The table below lists 9 point defects in crystals that contain zinc with their maximum atomic spin moment and substitution energy, all of them calculated with PBEsol in VASP.

```
crystal	crystal structure	defect	max. spin moment of an atom (μB)	substitution energy (eV)
Zn2CuAs2O8	P-1	P-doped, cell of 26 atoms	0.601	-3.8
MgZn4CdO6	Pmm2	Mn-doped, cell of 24 atoms	4.196	0.4
MnZnNi6	P4/mmm	In-doped, cell of 32 atoms	3.055	0.4
Zn2CdO3	Imm2	Cu-doped, cell of 30 atoms	0.574	2.5
ZnCdO2	P3m1	Ag-doped, cell of 36 atoms	0.278	2.7
ZnO	zinc blende	As-doped, cell of 32 atoms	0.237	2.9
MgZn7O8	Amm2	Ag-doped, cell of 32 atoms	0.271	3.9
Mg3Zn5O8	Pm	N-doped, cell of 32 atoms	0.313	4.5
Na2Zn2O3	P4_32_12	N-doped, cell of 28 atoms	0.494	4.6
```

If you sort by substitution energy, the maximum atomic spin moments tend to drop as you go, so a higher substitution energy mostly goes with a smaller maximum atomic spin moment. Compare N-doped Na2Zn2O3 with As-doped ZnO. The substitution energy is higher for N-doped Na2Zn2O3 (4.6 eV against 2.9 eV), but the maximum atomic spin moment of N-doped Na2Zn2O3 is larger (0.494 μB against 0.237 μB). If you run down the column, N-doped Na2Zn2O3 has the highest substitution energy at 4.6 eV, and P-doped Zn2CuAs2O8 has the lowest at -3.8 eV. We treat the defects as neutral, and the energies refer to exchanging atoms with the pure elements.